### Calculated volume per atom, band gap and density of crystals of four elements

We calculated the volume per atom, band gap and density for 9 crystals of four elements with PBEsol in VASP 6.6.1, and the results are listed below. One column is different from the rest: the mean atomic mass follows from the formula and is not a calculated result.

| crystal | volume per atom (Å³) | mean atomic mass (u) | band gap (eV) | density (g/cm³) |
|---|---|---|---|---|
| K2PtC6N6 (P-31m) | 21.02 | 28.63 | 5.67 | 2.26 |
| HgC2S2N2 (C2/m) | 19.97 | 45.25 | 2.27 | 3.76 |
| Cu2ZnSnS4 (I-4) | 19.45 | 54.93 | 0.13 | 4.69 |
| ZnAg2SnS4 (I-4) | 22.28 | 66.01 | 0.39 | 4.92 |
| Cs2AgBiBr6 (Fm-3m) | 35.00 | 106.21 | 1.10 | 5.04 |
| LaRuAsO (P4/nmm) | 17.62 | 82.73 | 0.00 | 7.80 |
| La4Ag3AuSb8 (P-42m) | 25.46 | 128.14 | 0.00 | 8.36 |
| Ta3Au2AsO13 (P-6) | 12.50 | 64.19 | 0.00 | 8.53 |
| La4AgAu3Sb8 (P-42m) | 25.34 | 139.28 | 0.00 | 9.13 |

As a general tendency, the band gap is smaller where the density is higher. Cs2AgBiBr6 and Cu2ZnSnS4 go against this. With 5.04 g/cm³, Cs2AgBiBr6 has the higher density (for Cu2ZnSnS4 it is 4.69 g/cm³), but the band gap of Cs2AgBiBr6, 1.10 eV, is larger than that of Cu2ZnSnS4, 0.13 eV.